Minimum direct gaps for a set of crystals with the cubic perovskite structure that contain oxygen

The following table gives calculated values for 8 crystals with the cubic perovskite structure that contain oxygen: the minimum direct gaps, obtained with LDA in SIESTA. The crystal structures were relaxed beforehand with r2SCAN. Of the listed quantities, the mean atomic mass is the one that does not depend on the calculations, since the formula determines it.

```
crystal,minimum direct gap (eV),mean atomic mass (u)
SrHfO3,3.9,62.8
CaZrO3,3.5,35.9
SrZrO3,3.5,45.4
BaZrO3,3.3,55.3
HfPbO3,2.4,86.7
PbZrO3,2.3,69.3
BaTiO3,1.8,46.6
MgZrO3,1.1,32.7
```

The largest minimum direct gap belongs to SrHfO3, at 3.9 eV. The smallest minimum direct gap belongs to MgZrO3, at 1.1 eV. No clear connection between the minimum direct gap and the mean atomic mass can be read from this table.